For 9 crystals that contain tantalum, we calculated the densities of states near the Fermi level with PBEsol, using FLEUR. The results are collected in the table below. Before the calculations reported here, each structure was relaxed with r2SCAN. The mean atomic mass is not produced by the calculations but is fixed by the formula.

| crystal | DOS within 0.2 eV of the Fermi level (states/eV per atom) | mean atomic mass (u) |
|---|---|---|
| Ta3Cu2 (I4/mmm) | 0.57 | 134.0 |
| TaWAs2 (Pmm2) | 0.42 | 128.7 |
| Ta2SiGe (Cmmm) | 0.41 | 115.7 |
| Ta5NbN3 (Cm) | 0.36 | 115.5 |
| Ta3Nb3Zn4 (Amm2) | 0.90 | 108.3 |
| Ta2NbP3 (P-62m) | 0.36 | 91.3 |
| Ta3MoC4 (Pmmm) | 0.40 | 85.9 |
| TaMoN2 (Imm2) | 0.35 | 76.2 |
| TaMoC2 (R3m) | 0.63 | 75.2 |

The mean atomic mass and the density of states near the Fermi level vary largely independently of each other across the table.